Here are 6 crystals of space group R3 that contain bromine, and for each one we've got the electronic permittivity and elastic constant C12, computed with PBE+D3(BJ) using VASP.

```
crystal,electronic relative permittivity,C12 (GPa)
HfCdBr6,4.168,11.52
CdSnBr6,4.280,13.01
ZnSnBr6,4.462,15.04
CdGeBr6,4.737,15.40
ZnGeBr6,4.948,17.78
BiSbBr6,5.146,9.79
```

There's no obvious trend connecting elastic constant C12 with electronic permittivity in these data. The range of elastic constant C12 runs from 9.79 GPa for BiSbBr6 up to 17.78 GPa for ZnGeBr6.